For 12 point defects in crystals that contain palladium, the table gives the change in volume per atom and density of states near the Fermi level as obtained from r2SCAN+SOC calculations carried out with the unnamed plane-wave code.

\begin{tabular}{lrrrr}
\hline
crystal & crystal structure & defect & change in volume (\%) & DOS within 0.4 eV of the Fermi level (states/eV per atom) \\
\hline
Pd5SnP & P4/mmm & Ge-doped, cell of 28 atoms & -1.0 & 0.4 \\
Ti3Pd5 & P4/mmm & Zr-doped, cell of 32 atoms & 1.2 & 0.7 \\
LiPd2Sn & Heusler & Zn-doped, cell of 32 atoms & 0.4 & 0.4 \\
AlPd & P2\_13 & Zn-doped, cell of 32 atoms & 0.0 & 0.3 \\
Cu3Pd & Cu3Au type & 3.7\% Au & 1.5 & 0.3 \\
ScInPdPt & F-43m & Cd-doped, cell of 32 atoms & -0.1 & 0.5 \\
CaNbPd6 & P4/mmm & La-doped, cell of 32 atoms & 1.1 & 0.2 \\
In3Pd2 & P-3m1 & 3.7\% Pb & 0.7 & 0.3 \\
Pd & fcc & V-doped, cell of 27 atoms & -0.6 & 1.4 \\
CuPd & CsCl type & Sn-doped, cell of 32 atoms & 1.8 & 0.5 \\
NiPd2IrGe2 & P4/nmm & 25\% In & 4.5 & 0.3 \\
TiPd3 & P6\_3/mmc & 8.33\% Au & 1.2 & 0.6 \\
\hline
\end{tabular}

The density of states near the Fermi level does not follow the change in volume per atom in any recognisable way here. Of the crystals listed, NiPd2IrGe2 with 25% In has the largest change in volume per atom, 4.5 %, and Ge-doped Pd5SnP the smallest, -1.0 %.